### Table of electron affinity, minimum direct gap and ionisation energy: films with (11-20) faces

Here we compare 12 films with (11-20) faces by their electron affinity, minimum direct gap and ionisation energy. The values are not measured but calculated, with HSE06 in VASP. The crystal structures had been relaxed beforehand with another method, PBEsol.

```
crystal         crystal structure                    film  electron affinity (eV)  minimum direct gap (eV)  ionisation energy (eV)
Al2PN(11-20)                 P3m1                   5.2 Å                     3.6                     2.49                   5.894
GaBP2(11-20)                 P3m1                   5.2 Å                     5.1                     1.07                   5.711
AlGaO3(11-20)                 R3c                   9.8 Å                     4.3                     3.94                   8.231
GaInSb2(11-20)               P3m1                   4.5 Å                     3.5                     1.90                   5.446
YInTeSe(11-20)                R3m                   8.4 Å                     3.0                     1.74                   4.297
B2SbAs(11-20)                 R3m                   8.9 Å                     4.3                     1.28                   5.275
MgCdSe2(11-20)                R3m                   6.4 Å                     3.5                     2.95                   6.418
MgZnSe2(11-20)                  –  8 Å, Se at the surface                     3.3                     3.33                   6.622
YAlN2(11-20)                 R-3m                   9.6 Å                     1.5                     2.43                   3.947
TiSiC2(11-20)                 R3m                   6.3 Å                     3.1                     1.76                   4.656
KCaCO3F(11-20)              P-6m2                  12.7 Å                     1.5                     5.63                   7.082
Ge(11-20)                P6_3/mmc         6.0 Å, H-capped                     2.7                     3.04                   5.403
```

There is a tendency for ionisation energy and minimum direct gap to go together: a higher ionisation energy generally comes with a larger minimum direct gap. An exception is GaBP2(11-20): its ionisation energy is higher than that of YAlN2(11-20) (5.711 eV against 3.947 eV), yet its minimum direct gap is smaller (1.07 eV against 2.43 eV). Of all the crystals listed, KCaCO3F(11-20) has the largest minimum direct gap (5.63 eV) and GaBP2(11-20) the smallest (1.07 eV).